This table gives density of states near the Fermi level and density for 8 crystals of three elements. They were computed in the unnamed plane-wave code at the r2SCAN level. No calculation is needed for the mean atomic mass, which follows from the formula.

```
crystal	DOS within 0.2 eV of the Fermi level (states/eV per atom)	density (g/cm³)	mean atomic mass (u)
TiNbSi4 (F222)	0.242	4.902	42
GaIn3S4 (Cmmm)	0.303	5.143	68
NiMoP2 (P6_3/mmc)	0.277	6.720	54
NaAg4Sb2 (R-3m)	0.279	7.238	100
HfNbO4 (Cmmm)	0.432	7.586	56
CrAg2O2 (P-3m1)	0.353	7.644	60
Hf2Al3Ni (R-3m)	0.726	8.543	83
Ni3Cu3Sn2 (Pm)	0.452	9.530	76
```

The density and the density of states near the Fermi level tend to rise together: a higher density usually goes with a higher density of states near the Fermi level. NiMoP2 and GaIn3S4 go against this tendency. The density of NiMoP2 is higher (6.720 g/cm³ against 5.143 g/cm³), yet its density of states near the Fermi level is lower: 0.277 states/eV per atom against 0.303 states/eV per atom. Of the crystals, 3 contain nickel. Their mean density of states near the Fermi level is 0.485 states/eV per atom, compared with 0.322 states/eV per atom for the remainder. The density of states near the Fermi level is highest for Hf2Al3Ni (0.726 states/eV per atom) and lowest for TiNbSi4 (0.242 states/eV per atom).